We calculated the work function and density of states near the Fermi level of 9 films that contain gold with r2SCAN in VASP. The table reports the results. The crystal structures had been relaxed beforehand with a different method, PBEsol.

```
crystal,crystal structure,film,work function (eV),DOS within 0.2 eV of the Fermi level (states/eV per atom)
AuPd(11-20),R-3m,8.5 Å,5.043,0.930
Cd3Ag5Au(110),–,"12 Å, Cd at the surface",4.139,0.290
Ta6Au(111),–,"13 Å, Au at the surface",4.572,1.173
LiAu2Hg(0001),–,"7 Å, Au at the surface",4.294,0.347
AuPt(10-10),R-3m,5.7 Å,5.496,0.948
AuSn4(001),Ccce,9.7 Å,4.472,0.407
AuO2(001),I4_1/amd,9.5 Å,6.653,0.804
Ag8Au(110),–,"12 Å, Ag at the surface",4.230,0.286
In3Ag5Au(110),–,"12 Å, In at the surface",3.944,0.350
```

On the whole, the crystals with the larger work function are also those with the higher density of states near the Fermi level. One exception is AuO2(001). Its work function of 6.653 eV exceeds the 4.572 eV of Ta6Au(111), but its density of states near the Fermi level (0.804 states/eV per atom) is lower than that of Ta6Au(111) (1.173 states/eV per atom). Of the crystals in the table, 3 contain silver. Their density of states near the Fermi level averages 0.309 states/eV per atom, against 0.768 states/eV per atom for the others.